# Table of densities of states near the Fermi level for crystals of four elements

The table holds calculated densities of states near the Fermi level. It covers 9 crystals of four elements. The method is r2SCAN, and the program is GPAW. Unlike the other columns, the mean atomic mass needs no calculation. It is fixed by the formula.

```
crystal	structure	mean atomic mass (u)	DOS within 0.2 eV of the Fermi level (states/eV per atom)
CdHg4Te3Se2	C2/m	145.55	0.38
NbPtIrMo5	Pmm2	119.99	1.13
ScTaInAs	Pmmn	103.91	0.44
InCu3PdBi	P-6m2	103.48	0.32
PdPtSiGe	Pmc2_1	100.55	0.23
TiTa2WSi4	Pmm2	88.24	0.40
Ta2Nb2CN3	Cm	75.22	0.30
Mg2ZnTeSe2	P-3m1	66.59	0.04
Ca2YPC	P4/mmm	42.41	0.12
```

The densities of states near the Fermi level mostly follow the mean atomic masses. A crystal with a higher mean atomic mass usually has a higher density of states near the Fermi level. Compare CdHg4Te3Se2 with ScTaInAs. The mean atomic mass of CdHg4Te3Se2, 145.55 u, is higher than the 103.91 u of ScTaInAs. The density of states near the Fermi level of CdHg4Te3Se2, 0.38 states/eV per atom, is lower than the 0.44 states/eV per atom of ScTaInAs. This goes against the tendency. The density of states near the Fermi level ranges from 0.04 states/eV per atom for Mg2ZnTeSe2 to 1.13 states/eV per atom for NbPtIrMo5.